## Crystals of space group P222 and their lattice parameter b and lattice parameter a

We calculated lattice parameter b and lattice parameter a for 10 crystals of space group P222 with MACE-MPA-0, using MACE 0.3.16, and put the results in the table below.

| crystal | b (Å) | a (Å) |
|---|---|---|
| ZrHfTiGeO8 | 5.11 | 4.8777 |
| ZrHfNbGeO8 | 5.11 | 4.9782 |
| GaInCdS4 | 5.64 | 5.3491 |
| GaInCdSe4 | 5.87 | 5.7007 |
| CsYCdN2 | 6.20 | 6.0215 |
| CsRbY2Cd2N4 | 6.21 | 6.0313 |
| GaInCdTe4 | 6.29 | 6.1691 |
| CuAuHgI4 | 6.37 | 6.3097 |
| LiCuHgI4 | 6.41 | 6.3563 |
| CuAgHgI4 | 6.39 | 6.3707 |

Of all the crystals listed, CuAgHgI4 comes out with the largest lattice parameter a, 6.3707 Å, while ZrHfTiGeO8 has the smallest, 4.8777 Å. There's a general trend here: the larger the lattice parameter a, the larger the lattice parameter b, more or less. CuAgHgI4 and LiCuHgI4 don't follow the trend. The lattice parameter a of CuAgHgI4 is 6.3707 Å, that of LiCuHgI4 6.3563 Å, yet CuAgHgI4 has the smaller lattice parameter b: 6.39 Å against 6.41 Å.